Listed are 11 crystals that contain aluminium together with their mean nearest-neighbour distance, density and formation energy. The numbers come from calculations with OFR2, run in VASP 6.6.1. The mean atomic mass column is derived from the formula and is not a computed property.

```
crystal      structure  mean nearest-neighbour distance (Å)  density (g/cm³)  mean atomic mass (u)  formation energy (eV/atom)
HfZn3AlGa2        C2/m                               2.7332             7.38                  77.3                       -0.18
Ba2NbAlO6        Fm-3m                               2.1371             6.51                  49.1                       -3.10
Sr2VAlO6         Fm-3m                               2.0441             5.32                  34.9                       -2.98
AlP          NiAs type                               2.5191             3.01                  29.0                       -0.41
Zr3Al3PdIr2      P-62m                               2.6597             9.09                  93.9                       -0.92
Al2Ni           I4/mcm                               2.4474             4.62                  37.6                       -0.47
BaMgAl3          I-4m2                               2.8861             3.27                  48.5                       -0.25
Al2Cu           I4/mcm                               2.4984             4.54                  39.2                       -0.16
Nb6AlSb         F4_132                               2.6816             8.31                  88.3                       -0.26
Al2Ru           P4/mmm                               2.5279             5.18                  51.7                       -0.50
Ti3TaAl2N2        P3m1                               2.2663             6.42                  50.8                       -1.19
```

- Of all entries, BaMgAl3 has the largest mean nearest-neighbour distance (2.8861 Å) and Sr2VAlO6 has the smallest mean nearest-neighbour distance (2.0441 Å).
- As a rough rule in this set, the higher the formation energy, the larger the mean nearest-neighbour distance, with some pairs breaking the pattern.
- The trend does not hold for Al2Cu compared with Zr3Al3PdIr2. Although Al2Cu has the higher formation energy, -0.16 eV/atom against -0.92 eV/atom, its mean nearest-neighbour distance of 2.4984 Å is smaller than the 2.6597 Å of Zr3Al3PdIr2.